### Worked example: density of states near the Fermi level and maximum atomic spin moment of point defects in crystals that contain nickel

In this example, 15 point defects in crystals that contain nickel are compared. Their density of states near the Fermi level and maximum atomic spin moment were calculated with PBE, using FLEUR MaX-R8.1. The crystal structures used here had been relaxed beforehand with a different method, PBEsol.

| crystal | crystal structure | defect | DOS within 0.4 eV of the Fermi level (states/eV per atom) | max. spin moment of an atom (μB) |
|---|---|---|---|---|
| MnFe2Ni9 | P4/mmm | 11.1% Co | 0.82 | 3.11 |
| NiPd | R-3m | 12.5% In | 1.32 | 0.74 |
| Fe2Co2Ni7Pt | Pmm2 | 14.3% Cu | 0.99 | 2.85 |
| MnFeCo3Ni3 | P4mm | 16.7% Ir | 1.12 | 2.69 |
| Ni5Pt2 | R-3m | 20% Fe | 1.25 | 2.78 |
| FeNi2Ge | P4/mmm | 25% Bi | 0.89 | 2.12 |
| Ni | hcp | 6.25% Pt | 1.63 | 0.70 |
| FeNi | Fmmm | 25% Cu | 0.85 | 2.61 |
| Fe6Co3Ni2Pd | Cmmm | 16.7% Ru | 1.09 | 2.64 |
| Ni2CuO4 | spinel | 25% Pd | 0.46 | 0.61 |
| Co2NiPt | Pmmm | 25% Zn | 1.15 | 1.73 |
| Fe2Ni | I4/mmm | 25% Co | 0.85 | 2.66 |
| AlNi | R-3m | 25% Co | 0.62 | 0.46 |
| MnNi3 | Cu3Au type | 16.7% Al | 0.63 | 3.22 |
| NiMoSi | half-Heusler | 25% Ga | 1.03 | 0.82 |

The largest maximum atomic spin moment in the table is found for MnNi3 with 16.7% Al (3.22 μB), and the smallest maximum atomic spin moment for AlNi with 25% Co (0.46 μB). A clear link between maximum atomic spin moment and density of states near the Fermi level is not apparent in this set of crystals. A mean maximum atomic spin moment of 2.67 μB is found for the 7 crystals that contain iron, and one of 1.38 μB for all the others.